The table below gives calculated Fermi velocity and density of states near the Fermi level for 6 crystals with the zinc-blende structure, obtained with PBEsol as implemented in GPAW 26.7.0. Structures were taken as relaxed with PBE prior to the calculations reported here. The column giving mean atomic mass is obtained from each formula and is not an outcome of the calculations.

<table>
<tr><th>crystal</th><th>mean atomic mass (u)</th><th>mean Fermi velocity (×10⁵ m/s)</th><th>DOS within 0.2 eV of the Fermi level (states/eV per atom)</th></tr>
<tr><td>AgSe</td><td>93.42</td><td>4.86</td><td>0.928</td></tr>
<tr><td>AgTe</td><td>117.73</td><td>5.49</td><td>0.888</td></tr>
<tr><td>FeS</td><td>43.95</td><td>4.02</td><td>0.830</td></tr>
<tr><td>NiSi</td><td>43.39</td><td>8.32</td><td>0.491</td></tr>
<tr><td>PtGe</td><td>133.86</td><td>9.17</td><td>0.440</td></tr>
<tr><td>GePb</td><td>139.91</td><td>7.93</td><td>0.192</td></tr>
</table>

As a rule, though not without exception, a higher density of states near the Fermi level is accompanied by a lower Fermi velocity in this set. The trend does not hold for AgSe and FeS. Although AgSe has the higher density of states near the Fermi level of the two (0.928 states/eV per atom versus 0.830 states/eV per atom), its Fermi velocity of 4.86 ×10⁵ m/s is higher than that of FeS (4.02 ×10⁵ m/s). At 0.928 states/eV per atom, the density of states near the Fermi level of AgSe is the highest in the table, whereas that of GePb, at 0.192 states/eV per atom, is the lowest.